For 7 crystals that contain germanium we have calculated the maximum zone-centre phonon frequency without LO shift, volume per atom and minimum optical phonon frequency with PET-MAD-S 1.6, using UPET 0.3.1, and the results are collected in the following table.

```
crystal             max. phonon at Γ, no LO shift (cm⁻¹)  volume per atom (Å³)  min. optical phonon at Γ (cm⁻¹)
GeSn4Te3S2 (I4mm)                                 228.40                  28.9                             -126
GeSb2Te2S2 (I-4m2)                                212.34                  28.3                             -164
ZnAg2GeTe2Se2 (P1)                                236.39                  27.6                               27
Zr3Si5Ge8 (Pmm2)                                  382.55                  23.8                              -64
Ge4SeS7 (R3m)                                     357.19                  19.9                               82
WGe2O5 (C2/m)                                     957.02                  15.2                               45
CdGeN2 (R3m)                                      847.38                  13.6                               94
```

The volume per atom ranges from 13.6 Å³ for CdGeN2 up to 28.9 Å³ for GeSn4Te3S2. In most cases, a crystal with a higher minimum optical phonon frequency has a smaller volume per atom, though this should be read as a tendency rather than a strict rule.

The tendency does not hold for GeSn4Te3S2 and GeSb2Te2S2. With a higher minimum optical phonon frequency (-126 cm⁻¹ against -164 cm⁻¹), GeSn4Te3S2 still has a larger volume per atom (28.9 Å³ against 28.3 Å³). Splitting the table into the 3 crystals that contain tellurium and those that do not, we find mean values of the volume per atom of 28.3 Å³ and 18.1 Å³ respectively. A negative phonon frequency in this table is the conventional way of writing an imaginary one, so its presence indicates that the structure, as given, is not stable.